### Films with (100) faces: ionisation energy, electron affinity and minimum direct gap

The ionisation energy, electron affinity and minimum direct gap in this table came from r2SCAN calculations run in GPAW 26.7.0, one for each of the 14 films with (100) faces. We did not relax the structures in these runs. That had been done beforehand with PBE.

| crystal | crystal structure | film | ionisation energy (eV) | electron affinity (eV) | minimum direct gap (eV) |
|---|---|---|---|---|---|
| RbAlF4(100) | P4/mbm | 10.4 Å | 7.838 | 0.94 | 6.900 |
| SiO2(100) | – | 8 Å, O at the surface | 9.097 | 3.66 | 5.440 |
| CsAlBr4(100) | Pnma | 12.6 Å | 7.135 | 2.05 | 5.087 |
| HfO2(100) | P4_2/nmc | 9.0 Å | 5.267 | 1.65 | 3.793 |
| Ga2O3(100) | C2/m | 18.2 Å | 7.417 | 4.82 | 2.608 |
| GeO2(100) | rutile | 11.2 Å | 8.822 | 6.51 | 2.308 |
| GaAlAs2(100) | Pmn2_1 | 8.1 Å | 5.650 | 3.78 | 2.064 |
| AlGa4P5(100) | I-4 | 17.4 Å | 4.900 | 3.48 | 1.587 |
| HfGeO4(100) | Cmmm | 13.1 Å | 8.308 | 6.84 | 1.469 |
| Al4GaP5(100) | I-4 | 8.7 Å | 5.792 | 4.85 | 1.255 |
| K2PdAs2(100) | Cmcm | 6.6 Å | 1.812 | 1.01 | 0.799 |
| SiGe(100) | Pnma | 19.6 Å, H-capped | 4.427 | 3.75 | 0.674 |
| Pb6SeS5(100) | C2/m | 19.2 Å | 4.412 | 4.01 | 0.405 |
| HfSiSe(100) | P4/nmm | 7.1 Å | 5.030 | 4.74 | 0.357 |

- The largest minimum direct gap in the table belonged to RbAlF4(100) (6.900 eV), and the smallest minimum direct gap belonged to HfSiSe(100) (0.357 eV).
- As a tendency rather than a strict rule, the crystals with the larger minimum direct gaps also had the higher ionisation energies.
- One exception was HfO2(100) against HfGeO4(100). HfO2(100) had the larger minimum direct gap (3.793 eV against 1.469 eV), yet its ionisation energy was lower, 5.267 eV against 8.308 eV.